Calculations with LDA in CP2K 2026.2 give the electron affinity, ionisation energy and minimum direct gap of the 15 films with (11-20) faces that contain tin collected in the table. All structures had first been relaxed with PBEsol, and the calculations were then done on them.

```
crystal             crystal structure                    film  electron affinity (eV)  ionisation energy (eV)  minimum direct gap (eV)
SnC(11-20)                       P3m1                   3.5 Å                     4.2                    4.40                      0.2
HgSnN2(11-20)                    P3m1                   7.1 Å                     5.6                    5.76                      0.2
Sc2Ni2SnTe(11-20)                 R3m                   4.3 Å                     3.7                    3.95                      0.3
NaSnN(11-20)                   P6_3mc                   5.0 Å                     3.5                    3.88                      0.4
Si3GeSnC3(11-20)                  R3m                   6.7 Å                     4.5                    4.66                      0.4
GeSn2Te2Se(11-20)                P3m1                   6.4 Å                     4.4                    4.75                      0.5
Sn2TeSe(11-20)                   R-3m                   8.7 Å                     4.3                    4.79                      0.6
SnPb2Se3(11-20)                 P-3m1                   8.5 Å                     4.0                    4.71                      0.8
Hg5Ge3Sn2S5(11-20)                  –  9 Å, Sn at the surface                     4.3                    4.79                      0.9
Si2Ge3Sn(11-20)                  P3m1         8.1 Å, H-capped                     3.2                    4.41                      1.2
SiGeSn2(11-20)                    R3m         6.4 Å, H-capped                     3.4                    4.62                      1.4
Si3Ge2Sn(11-20)                  P3m1         6.0 Å, H-capped                     3.1                    4.63                      1.5
SiGe3Sn2(11-20)                  P3m1         4.2 Å, H-capped                     3.0                    4.86                      2.0
SiGe2Sn(11-20)                   P3m1         6.2 Å, H-capped                     3.1                    4.88                      2.3
Si2GeSn(11-20)                   P3m1         4.1 Å, H-capped                     2.9                    5.45                      2.9
```

There is a tendency for minimum direct gap and electron affinity to run in opposite directions: a larger minimum direct gap generally comes with a smaller electron affinity. The tendency has exceptions. One is Hg5Ge3Sn2S5(11-20), which has a larger minimum direct gap than NaSnN(11-20) (0.9 eV against 0.4 eV) but an electron affinity of 4.3 eV, larger than the 3.5 eV of NaSnN(11-20).